## Mean nearest-neighbour distance, layer spacing and interlayer binding energy of sheets that contain tellurium

The table lists the mean nearest-neighbour distance, layer spacing and interlayer binding energy of 12 sheets that contain tellurium, calculated with r2SCAN+D3(BJ) in GPAW.

| crystal | form | mean nearest-neighbour distance (Å) | layer spacing (Å) | binding energy of the two layers (J/m²) |
|---|---|---|---|---|
| MoTeS | parallel, Te over a hollow | 2.52 | 6.57 | 0.4532 |
| WTeS | parallel, S over W | 2.52 | 6.62 | 0.4538 |
| HfTeSe | turned 180°, Se over Te | 2.74 | 7.18 | 0.2048 |
| Ga2TeSe | turned 180°, Te over a hollow | 2.50 | 8.24 | 0.2421 |
| ZnSnTe2 | parallel, Te over Zn | 2.70 | 8.44 | 0.2559 |
| GaInTeSe | turned 180°, Te over In | 2.63 | 8.51 | 0.2433 |
| GaInTe2 | parallel, Te over a hollow | 2.68 | 8.74 | 0.2344 |
| HgPbTe2 | parallel, Te over Te | 2.88 | 9.41 | 0.1484 |
| Bi2Te2Se | parallel, Te over Te | 3.02 | 10.24 | 0.3118 |
| Ti2PTe2 | turned 180°, Te over Te | 2.59 | 10.29 | 0.3026 |
| ScSbTe3 | turned 180°, Te over Sb | 2.93 | 10.38 | 0.3085 |
| Bi2TeSe2 | turned 180°, Se over Se | 2.94 | 11.00 | 0.1679 |

In general, the layer spacing is larger where the mean nearest-neighbour distance is larger. HfTeSe and Ti2PTe2 do not follow this trend. HfTeSe has the larger mean nearest-neighbour distance (2.74 Å against 2.59 Å), but its layer spacing is smaller (7.18 Å against 10.29 Å). Among the listed crystals, the mean nearest-neighbour distance is largest for Bi2Te2Se (3.02 Å) and smallest for Ga2TeSe (2.50 Å).